# Crystals of three elements compared by density and volume per atom

Using GPAW 26.7.0 at the PBEsol level, we computed the density and volume per atom of 9 crystals of three elements. The table collects these results.

| crystal | structure | density (g/cm³) | volume per atom (Å³) |
|---|---|---|---|
| Na5LiSb2 | P4/mmm | 3.1 | 24.87 |
| NaAgTe | P4/nmm | 5.8 | 24.69 |
| CdCuS2 | P3m1 | 4.9 | 20.42 |
| AlInPd | half-Heusler | 7.1 | 19.29 |
| Ge7SnC4 | P3m1 | 5.9 | 15.91 |
| Li2Al3Ag3 | Pmmm | 5.6 | 15.54 |
| Pd2SiGe | C222 | 8.6 | 15.16 |
| Zn4Ag3Pd | R-3m | 9.6 | 14.98 |
| Fe9CoPd2 | P4/mmm | 8.9 | 12.06 |

The density ranges from 3.1 g/cm³ for Na5LiSb2 to 9.6 g/cm³ for Zn4Ag3Pd. Compare the density with the volume per atom: where the first is higher, the second is usually smaller. A counterexample is found in AlInPd and Li2Al3Ag3: 7.1 g/cm³ against 5.6 g/cm³ in density, so AlInPd has the higher density, but 19.29 Å³ against 15.54 Å³ in volume per atom, so its volume per atom is larger. Although the atoms of AlInPd take up more room than those of Li2Al3Ag3, AlInPd is denser. This is entirely due to the mean atomic mass, which is 82.74 u for AlInPd and 52.30 u for Li2Al3Ag3. Density is mean atomic mass over volume per atom, so the heavier atoms more than make up for the extra volume. Averaged over the 4 crystals that contain palladium, the density is 8.6 g/cm³. For the remaining crystals the average is 5.1 g/cm³.